Below you find the volume per atom and lattice parameter b for 11 crystals of space group P2_1/m that contain silicon. The numbers are calculated values. We used PBEsol in GPAW. Unlike the other columns, the mean atomic mass depends only on the formula.

```
crystal	mean atomic mass (u)	volume per atom (Å³)	b (Å)
HfNbSiGe	93.03	16.512	3.7253
ZrTiSiGe	59.95	16.448	3.7080
HfNiSiGe	84.47	16.217	3.6727
Pt2SiGe	122.72	15.586	3.6407
Pd2SiGe	78.39	15.234	3.5003
PdPt3Si4	100.50	14.877	3.5684
PdPtSi2	89.42	14.779	3.5621
TiMoSi2	50.00	14.220	3.9845
CoPt3Si4	94.56	14.051	3.5198
Ru2SiGe	75.71	13.917	2.9811
Ni2SiGe	54.53	12.512	3.3733
```

Crystals with a larger lattice parameter b tend to have a larger volume per atom as well. Compare TiMoSi2 with Pt2SiGe. The lattice parameter b is 3.9845 Å for TiMoSi2 and 3.6407 Å for Pt2SiGe. By the tendency, you would expect the opposite of what we find: the volume per atom of TiMoSi2 is smaller, 14.220 Å³ against 15.586 Å³.

In the series Ni2SiGe 3.3733 Å, Pd2SiGe 3.5003 Å, Pt2SiGe 3.6407 Å, one element moves down its group. The lattice parameter b goes up every time. Of all crystals here, TiMoSi2 has the largest lattice parameter b: 3.9845 Å. Ru2SiGe has the smallest lattice parameter b: 2.9811 Å.